# Worked example: maximum shift of a host atom and maximum gap near the Fermi level of point defects in crystals that contain arsenic

Below you will find 7 point defects in crystals that contain arsenic, together with their maximum shift of a host atom and maximum gap near the Fermi level. These numbers were calculated using GPAW 26.7.0 and r2SCAN.

<table>
<tr><th>crystal</th><th>crystal structure</th><th>defect</th><th>max. shift of a host atom (Å)</th><th>max. gap near the Fermi level (eV)</th></tr>
<tr><td>Al3As2P</td><td>I-4m2</td><td>Li interstitial, cell of 31 atoms</td><td>0.1</td><td>1.74</td></tr>
<tr><td>AlGa5As6</td><td>Pm</td><td>Li interstitial, cell of 25 atoms</td><td>0.1</td><td>1.17</td></tr>
<tr><td>Al2GaAs3</td><td>P3m1</td><td>Al vacancy (site 2 of 2), cell of 23 atoms</td><td>0.1</td><td>1.18</td></tr>
<tr><td>GaB2As3</td><td>Imm2</td><td>As-on-Ga antisite, cell of 30 atoms</td><td>0.2</td><td>0.27</td></tr>
<tr><td>AlIn2As3</td><td>P3m1</td><td>Al vacancy, cell of 23 atoms</td><td>0.4</td><td>0.64</td></tr>
<tr><td>GaInAs2</td><td>R3m</td><td>As vacancy (next to 1 Ga and 3 In), cell of 27 atoms</td><td>0.5</td><td>0.81</td></tr>
<tr><td>Ga2BAs3</td><td>P3m1</td><td>B interstitial, cell of 25 atoms</td><td>0.7</td><td>0.46</td></tr>
</table>

Broadly speaking, where the maximum gap near the Fermi level is larger, the maximum shift of a host atom is smaller. Compare the As vacancy in GaInAs2 with the As-on-Ga antisite in GaB2As3. Although the As vacancy in GaInAs2 has the larger maximum gap near the Fermi level of the two (0.81 eV and 0.27 eV), its maximum shift of a host atom of 0.5 Å is larger than the 0.2 Å of the As-on-Ga antisite in GaB2As3. If we pick out the 4 crystals that contain aluminium, their average maximum shift of a host atom is 0.2 Å. For the others, it is 0.5 Å.